Below are the formation energy, net spin moment per atom and band gap on the k-point mesh of 17 crystals of space group R-3m. We calculated them with PBE+U, using VASP. A gap below 0.1 eV counts as zero.

```
crystal,formation energy (eV/atom),net moment per atom (μB),gap on the k-point mesh (eV)
Sr4GdGa9,-0.37,0.555,0.00
Li4Mn3BiO8,-1.95,0.849,0.00
Cs2MnW3O12,-2.23,0.167,1.37
Cs2Mn3GeF12,-2.99,0.278,2.37
Cs2TiNi3F12,-2.93,0.111,2.39
Rb2NaCr3F12,-3.10,0.500,3.16
Ba4ZrMn3O12,-2.83,0.150,1.89
Eu5ZrSn4O15,-2.78,1.400,0.30
Cs4CdNi3F12,-2.66,0.300,4.44
Mn3Cu2TeO8,-1.56,0.927,0.00
K2NaCr3F12,-3.09,0.167,3.16
LiMn2Cr3O8,-2.18,1.214,0.00
CaVCo3O8,-1.89,0.000,0.58
Mn3Ag2BiO8,-1.45,0.714,0.00
Cs2KVF6,-3.20,0.200,2.62
Rb2MgFeF6,-3.15,0.400,3.82
MnCo3Ag3O8,-1.10,0.200,1.42
```

On the whole, a crystal with a larger band gap on the k-point mesh has a lower formation energy. This is a tendency, not a law. Compare MnCo3Ag3O8 and LiMn2Cr3O8. MnCo3Ag3O8 has the larger band gap on the k-point mesh, 1.42 eV against 0.00 eV. But its formation energy, -1.10 eV/atom, is higher than the -2.18 eV/atom of LiMn2Cr3O8. Split the table in two. The 7 crystals that contain fluorine have a mean formation energy of -3.02 eV/atom. The others have a mean of -1.83 eV/atom.